All entries in the table come from MACE-MPA-0 calculations in MACE 0.3.16 and give the Young's modulus, density, minimum optical phonon frequency and Debye temperature of 10 crystals that contain iridium.

```json
[
  {"crystal": "ThCdIr", "structure": "P-62m", "Young's modulus (GPa)": 80.2, "density (g/cm³)": 13.2, "min. optical phonon at Γ (cm⁻¹)": 40.5, "elastic Debye temperature (K)": 176.6},
  {"crystal": "MnCoIrGe", "structure": "F-43m", "Young's modulus (GPa)": 132.7, "density (g/cm³)": 11.9, "min. optical phonon at Γ (cm⁻¹)": 149.7, "elastic Debye temperature (K)": 284.5},
  {"crystal": "MnCoIrSi", "structure": "F-43m", "Young's modulus (GPa)": 188.1, "density (g/cm³)": 11.1, "min. optical phonon at Γ (cm⁻¹)": 170.3, "elastic Debye temperature (K)": 360.4},
  {"crystal": "IrWO5", "structure": "Amm2", "Young's modulus (GPa)": 146.7, "density (g/cm³)": 7.9, "min. optical phonon at Γ (cm⁻¹)": 68.3, "elastic Debye temperature (K)": 367.1},
  {"crystal": "Ir8Si7Ge", "structure": "R3", "Young's modulus (GPa)": 279.9, "density (g/cm³)": 14.0, "min. optical phonon at Γ (cm⁻¹)": 89.5, "elastic Debye temperature (K)": 385.1},
  {"crystal": "PtIrWMo", "structure": "Pmm2", "Young's modulus (GPa)": 394.7, "density (g/cm³)": 18.3, "min. optical phonon at Γ (cm⁻¹)": 89.0, "elastic Debye temperature (K)": 387.3},
  {"crystal": "TaIrO4", "structure": "Pmn2_1", "Young's modulus (GPa)": 203.8, "density (g/cm³)": 10.4, "min. optical phonon at Γ (cm⁻¹)": 41.3, "elastic Debye temperature (K)": 398.9},
  {"crystal": "TiNbIr2O8", "structure": "Cmmm", "Young's modulus (GPa)": 198.1, "density (g/cm³)": 7.9, "min. optical phonon at Γ (cm⁻¹)": -129.3, "elastic Debye temperature (K)": 452.5},
  {"crystal": "IrRuO4", "structure": "Cmmm", "Young's modulus (GPa)": 225.8, "density (g/cm³)": 9.0, "min. optical phonon at Γ (cm⁻¹)": 149.2, "elastic Debye temperature (K)": 459.0},
  {"crystal": "CoIrRu", "structure": "P3m1", "Young's modulus (GPa)": 421.2, "density (g/cm³)": 14.7, "min. optical phonon at Γ (cm⁻¹)": 99.3, "elastic Debye temperature (K)": 472.1}
]
```

Of all entries, CoIrRu has the highest Debye temperature, at 472.1 K, and ThCdIr the lowest Debye temperature, at 176.6 K. Across the table, a higher Young's modulus and a higher Debye temperature generally occur together. Ir8Si7Ge runs against this trend: its Young's modulus is higher than that of TiNbIr2O8 (279.9 GPa against 198.1 GPa), yet its Debye temperature is lower (385.1 K against 452.5 K). The same kind of exception is seen for PtIrWMo relative to IrRuO4. The Young's modulus of PtIrWMo is higher at 394.7 GPa versus 225.8 GPa, yet its Debye temperature of 387.3 K is lower than the 459.0 K found for IrRuO4. A negative frequency in the table marks an imaginary phonon mode. Where one appears, the structure is not stable in this form.